Table of films that contain hafnium with their computed ionisation energy, electron affinity and band gap

What you see in the table are the ionisation energy, electron affinity and band gap of 6 films that contain hafnium, calculated with HSEsol using VASP. One thing to keep in mind is that the structures were relaxed with PBE before these calculations were done.

```
crystal         crystal structure                    film  ionisation energy (eV)  electron affinity (eV)  band gap (eV)
HfO2(100)                P4_2/nmc                   9.0 Å                    6.13                     1.6           4.51
MgHf2O5(001)                 Cmcm                  10.5 Å                    6.61                     1.7           4.96
HfNF(100)                  Pmn2_1                   8.3 Å                    5.04                     2.1           2.95
CaHfTeO2(100)                I4mm                   3.8 Å                    4.87                     2.4           2.42
HfTiO4(010)                P2_1/m                   7.3 Å                    8.53                     3.5           5.03
Hf2Sn3O10(110)                  –  7 Å, Hf at the surface                    7.29                     4.2           3.12
```

The ionisation energy spans from 4.87 eV for CaHfTeO2(100) up to 8.53 eV for HfTiO4(010). In general, a higher ionisation energy comes with a larger band gap in this table, with some exceptions. Not every pair fits. For Hf2Sn3O10(110) the ionisation energy is 7.29 eV and for HfO2(100) it is 6.13 eV, so Hf2Sn3O10(110) is ahead there. Its band gap, however, is smaller: 3.12 eV for Hf2Sn3O10(110), 4.51 eV for HfO2(100).